The maximum zone-centre phonon frequency without LO shift, formation energy, minimum optical phonon frequency and volume per atom shown here for 7 crystals that contain oxygen come from MACE-MPA-0 calculations run in MACE.

```
crystal	structure	max. phonon at Γ, no LO shift (cm⁻¹)	formation energy (eV/atom)	min. optical phonon at Γ (cm⁻¹)	volume per atom (Å³)
Li2MgNb2O7	I4/mmm	807.7	-2.4776	-230.8	12.2
ScNbO2	R-3m	422.4	-2.3820	156.9	11.3
SrTiO2	R3m	476.8	-2.4373	105.2	16.7
BaNb2PbO6	P4mm	517.2	-2.4840	34.7	14.2
Hf3NbO8	Amm2	673.3	-3.3996	71.8	11.2
Zn2Cd2SO3	P4/mmm	546.2	-0.9794	-154.6	13.9
ScTaO4	C2/m	827.2	-3.3644	65.1	14.0
```

No clear relation between volume per atom and formation energy can be seen in this table. For the phonon frequencies tabulated here, a negative sign marks an imaginary mode, and an imaginary mode shows that the structure is not stable in its present form. It remains open from these calculations whether each crystal can be made. Several of them exist only on paper.